## Computed density and volume per atom of crystals of space group Pm that contain carbon

Each of the 14 crystals of space group Pm that contain carbon in the table has been treated with r2SCAN in VASP 6.6.1, and the density and volume per atom given there are the results of these calculations.

```
crystal,density (g/cm³),volume per atom (Å³)
Ta4NbW3C4,14.717,13.3
Ta7NbC2N2,14.301,13.7
Hf2CN,13.268,12.0
Ta3NbC2,13.133,13.9
Ta4NbMo3C4,11.944,13.4
Ta4NbCr3C4,11.425,12.4
HfTa2NbV2C4,10.639,12.2
Zr5Hf3C2N6,9.423,12.1
Zr5HfC2N4,8.031,12.3
Nb2CN,7.955,11.1
TaSiC2,7.892,12.3
Ga4In3TlC6,6.904,15.5
AlGa7C6,5.700,12.2
Si5Sn3C4,4.683,16.1
```

No crystal in the table exceeds Ta4NbW3C4 in density (14.717 g/cm³), and none falls below Si5Sn3C4 (4.683 g/cm³). In this set, knowing the density of a crystal says little about its volume per atom.

Mean atomic mass divided by volume per atom gives the density. In units of u and Å³ this ratio must be multiplied by 1.6605 to express it in g/cm³. Averaged over the 7 crystals that contain niobium, the density is 12.016 g/cm³, whereas the others average 7.986 g/cm³. In the series Ta4NbCr3C4 11.425 g/cm³, Ta4NbMo3C4 11.944 g/cm³, Ta4NbW3C4 14.717 g/cm³, one element is replaced at each step by the next member down its group, and the density rises each time.